Bulk modulus, Debye temperature and Poisson's ratio of crystals that contain antimony from calculation

The following table gives the bulk modulus, Debye temperature and Poisson's ratio for 14 crystals that contain antimony. These values come from PET-OMat-S calculations carried out in UPET.

| crystal | structure | bulk modulus (GPa) | elastic Debye temperature (K) | Poisson's ratio |
|---|---|---|---|---|
| In4AuSb5 | R3m | 40 | 128 | 0.3930 |
| TlSbTe2 | R-3m | 28 | 139 | 0.2991 |
| AlGaIn4Sb6 | Pm | 38 | 196 | 0.2842 |
| AlSbAsN | P3m1 | 65 | 214 | 0.3958 |
| Mg3Sb2 | P-3m1 | 42 | 215 | 0.3458 |
| GaIn2SbAs2 | Imm2 | 47 | 237 | 0.2663 |
| Al2In2Sb3As | Fmm2 | 46 | 238 | 0.2724 |
| Ni3Sn2Sb2 | Cm | 98 | 278 | 0.3158 |
| Al3GaIn2Sb2As4 | Cm | 53 | 279 | 0.2606 |
| Al2GaIn5Sb2P6 | Fmm2 | 58 | 289 | 0.2802 |
| Al2Ga2SbAs3 | R3m | 57 | 317 | 0.2429 |
| Lu3YNi4Sb4 | P-43m | 91 | 321 | 0.2165 |
| ScGeSbS4 | Cmme | 62 | 346 | 0.2688 |
| Zr3TiCo4Sb4 | P-43m | 133 | 394 | 0.2562 |

- The bulk modulus is highest for Zr3TiCo4Sb4 (133 GPa) and lowest for TlSbTe2 (28 GPa).
- Crystals with a higher bulk modulus tend to have a higher Debye temperature as well.
- AlSbAsN departs from this trend. Its bulk modulus is higher than that of Al3GaIn2Sb2As4 (65 GPa against 53 GPa), yet its Debye temperature is lower (214 K against 279 K).